The table lists the volumes per atom of 8 crystals of two elements, calculated with RPBE+D3 in VASP. The mean atomic mass is not a result of the calculations. It follows directly from the formula.

| crystal | mean atomic mass (u) | volume per atom (Å³) |
|---|---|---|
| TaS2 (CdI2 type) | 82 | 19.53 |
| In2Au (antifluorite) | 142 | 25.04 |
| PtS2 (CdI2 type) | 86 | 17.60 |
| PbSe (rock salt) | 143 | 30.52 |
| TiO2 (C2/m) | 27 | 11.17 |
| Mg3Sb2 (P-3m1) | 63 | 26.36 |
| ScF3 (ReO3 type) | 25 | 17.09 |
| TaSe2 (CdI2 type) | 113 | 22.37 |

On the whole, the volume per atom is larger where the mean atomic mass is higher. PtS2 goes against this tendency. Its mean atomic mass is higher than that of Mg3Sb2 (86 u against 63 u), yet its volume per atom, 17.60 Å³, is smaller than the 26.36 Å³ of Mg3Sb2. PbSe has the largest volume per atom in the table, 30.52 Å³, and TiO2 the smallest, 11.17 Å³.